The following table contains calculated change in volume per atom and distance to the site's neighbours for 6 point defects in crystals that contain platinum. All calculations used PBE and were run in Quantum ESPRESSO.

| crystal | crystal structure | defect | change in volume (%) | mean distance to neighbours (Å) |
|---|---|---|---|---|
| CdPtF6 | R-3 | Ga-doped, cell of 32 atoms | −2.13 | 1.982 |
| FeCo3Ni3Pt | P4mm | 16.7% Cu, −1.5% biaxial strain in the (001) plane | 0.16 | 2.520 |
| LaPt2SiGe | P4/nmm | 25% Ir | −1.62 | 2.563 |
| PtTeSe | P-3m1 | Rh-doped, cell of 24 atoms | −0.40 | 2.658 |
| BaPt5 | P6/mmm | 6.67% Zn | −0.20 | 2.693 |
| PtBi2 | Pa-3 | 25% Zn | 1.88 | 2.905 |

The distance to the site's neighbours and the change in volume per atom are positively correlated in this set, in that a larger distance to the site's neighbours usually goes together with a larger change in volume per atom. A comparison of Rh-doped PtTeSe and FeCo3Ni3Pt with 16.7% Cu runs against this tendency. Rh-doped PtTeSe has the larger distance to the site's neighbours of the two (2.658 Å against 2.520 Å), while its change in volume per atom (−0.40 %) is smaller than that of FeCo3Ni3Pt with 16.7% Cu (0.16 %). The values of distance to the site's neighbours span the interval between 1.982 Å, for Ga-doped CdPtF6, and 2.905 Å, for PtBi2 with 25% Zn.